Values of substitution energy and maximum gap near the Fermi level for 13 point defects in crystals that contain fluorine are given below. They were computed with VASP using PBEsol.

| crystal | crystal structure | defect | substitution energy (eV) | max. gap near the Fermi level (eV) |
|---|---|---|---|---|
| TlAgGeF6 | F-43m | B-doped, cell of 36 atoms | 3.2 | 3.4 |
| CaMgF4 | P4/mmm | Ag-doped, cell of 24 atoms | 9.2 | 4.6 |
| PbF2 | Immm | Bi-doped, +1.6% biaxial strain in the (110) plane, cell of 24 atoms | 2.3 | 4.1 |
| SnF2 | P4_12_12 | Sb-doped, cell of 24 atoms | 2.1 | 2.1 |
| CaF2 | fluorite | Cd-doped, cell of 48 atoms | 5.4 | 6.1 |
| SrSnF4 | R-3m | H-doped, cell of 24 atoms | 4.4 | 2.6 |
| PaNa3F8 | I4/mmm | Ba-doped, cell of 24 atoms | -1.4 | 5.1 |
| RbCdF3 | cubic perovskite | Ag-doped, cell of 35 atoms | 3.4 | 2.1 |
| Mg3Br4F2 | I4/mmm | S-doped, cell of 36 atoms | 2.3 | 2.4 |
| MgF2 | P4_2/mnm | Cu-doped, −2.4% biaxial strain in the (001) plane, cell of 24 atoms | 6.5 | 4.1 |
| YScF6 | Fm-3m | Zr-doped, cell of 32 atoms | 3.2 | 6.3 |
| KBe2BO3F2 | R32 | Ba-doped, cell of 36 atoms | 0.8 | 5.7 |
| NaF | rock salt | Hg-doped, cell of 32 atoms | 4.6 | 3.2 |

In this table, substitution energy does not follow maximum gap near the Fermi level in any clear way. For the 3 entries that contain magnesium, the mean substitution energy is 6.0 eV. It is 2.8 eV for all other entries. Among the crystals listed, substitution energy is highest for Ag-doped CaMgF4 and lowest for Ba-doped PaNa3F8, with 9.2 eV and -1.4 eV respectively. Defect energies are for neutral defects, with atoms exchanged with the pure elements.